## Calculated values of formation energy and minimum direct gap for a set of crystals of space group I-4 that contain tellurium

This table collects 11 crystals of space group I-4 that contain tellurium. Their formation energy and minimum direct gap were calculated with GPAW 26.7.0 at the PBEsol level.

```
crystal     formation energy (eV/atom)  minimum direct gap (eV)
CdHgSnTe4                      -0.1985                    0.145
Li2AlInTe4                     -0.6178                    1.857
AlInCu2Te4                     -0.2625                    0.558
MgCu2SiTe4                     -0.2235                    0.586
CdGePbTe4                      -0.0915                    0.855
Zn5Te4Se                       -0.4487                    1.190
Ba2WTeO8                       -2.2412                    3.158
Sr2WTeO8                       -2.2709                    3.049
Ga2CdTe4                       -0.3319                    1.128
Mg5Te4Se                       -0.8928                    2.295
Ca2WTeO8                       -2.2666                    2.973
```

Of all entries, CdHgSnTe4 has the smallest minimum direct gap and Ba2WTeO8 the largest, at 0.145 eV and 3.158 eV respectively. The formation energy mostly runs against the minimum direct gap: when the minimum direct gap is larger, the formation energy is usually lower. An example that goes the other way: the minimum direct gap of CdGePbTe4 (0.855 eV) is larger than that of AlInCu2Te4 (0.558 eV), and still CdGePbTe4 has a higher formation energy, -0.0915 eV/atom compared with -0.2625 eV/atom. Take Ca2WTeO8 2.973 eV, Sr2WTeO8 3.049 eV, Ba2WTeO8 3.158 eV: a single element moves down its group from one entry to the next, and the minimum direct gap goes up every time. If you split the table, the 3 crystals that contain oxygen come to a mean minimum direct gap of 3.060 eV, compared with 1.077 eV for the rest.